# Calculated maximum zone-centre phonon frequency without LO shift and mean nearest-neighbour distance for crystals of space group Pm

This table covers 9 crystals of space group Pm. Listed are maximum zone-centre phonon frequency without LO shift and mean nearest-neighbour distance, calculated at the r2SCAN+rVV10 level with the unnamed code. The mean atomic mass column is derived from the formula and was not calculated.

| crystal | mean atomic mass (u) | max. phonon at Γ, no LO shift (cm⁻¹) | mean nearest-neighbour distance (Å) |
|---|---|---|---|
| SbAs3Te3Se3 | 97 | 229.78 | 2.654 |
| Ge3SnTe2Se2 | 94 | 209.84 | 2.675 |
| Bi3SbTe3Se3 | 137 | 173.46 | 2.901 |
| CrMoSO5 | 33 | 1040.26 | 1.713 |
| Sc3SbTe3Se3 | 88 | 268.89 | 2.745 |
| HfGeSn2O8 | 51 | 812.84 | 1.974 |
| GaIn3Se3S | 85 | 302.55 | 2.522 |
| WMo3O12 | 41 | 1063.20 | 1.761 |
| In3SbTe3Se3 | 109 | 195.94 | 2.781 |

Crystals with a higher maximum zone-centre phonon frequency without LO shift mostly have a lower mean atomic mass. An exception: SbAs3Te3Se3 has a maximum zone-centre phonon frequency without LO shift of 229.78 cm⁻¹ against 209.84 cm⁻¹ for Ge3SnTe2Se2, so the higher value, but a mean atomic mass of 97 u against 94 u, which is higher. The highest maximum zone-centre phonon frequency without LO shift in the table belongs to WMo3O12 at 1063.20 cm⁻¹, the lowest to Bi3SbTe3Se3 at 173.46 cm⁻¹.